# Point defects in crystals that contain gallium compared by maximum atomic spin moment and defect formation energy

Here are 8 point defects in crystals that contain gallium with their maximum atomic spin moment and defect formation energy. Every value comes from a PBE calculation in Quantum ESPRESSO.

\begin{tabular}{lrrrr}
\hline
crystal & crystal structure & defect & max. spin moment of an atom (μB) & defect formation energy (eV) \\
\hline
Al3Ga2InN6 & Cm & Al vacancy (site 2 of 3), cell of 23 atoms & 0.51 & 8.68 \\
AlGa3InN5 & Cm & Ga vacancy (site 1 of 3), cell of 29 atoms & 0.46 & 6.91 \\
Al5GaN6 & R3 & Al vacancy (site 3 of 3), cell of 47 atoms & 0.46 & 9.05 \\
ScAlGa2N4 & P-42m & Al vacancy, cell of 31 atoms & 0.45 & 8.56 \\
AlGa3O6 & R3 & Ga vacancy (site 1 of 3), cell of 39 atoms & 0.42 & 8.45 \\
MgGaInO4 & R3m & Mg vacancy, cell of 27 atoms & 0.41 & 8.76 \\
AlGa2InO6 & R3 & Ga vacancy (site 1 of 2), cell of 39 atoms & 0.36 & 8.80 \\
GaB5As6 & Cm & As vacancy (site 4 of 6), cell of 35 atoms & 0.23 & 4.86 \\
\hline
\end{tabular}

Knowing the defect formation energy here tells you little about the maximum atomic spin moment. The highest defect formation energy belongs to the Al vacancy in Al5GaN6, at 9.05 eV, and the lowest defect formation energy to the As vacancy in GaB5As6, at 4.86 eV. The Al vacancy in Al3Ga2InN6 and the Ga vacancy in AlGa2InO6 have nearly the same defect formation energy, 8.68 eV and 8.80 eV, but clearly different maximum atomic spin moments, 0.51 μB and 0.36 μB. All defects here are neutral. Their energies are for atoms exchanged with the pure elements.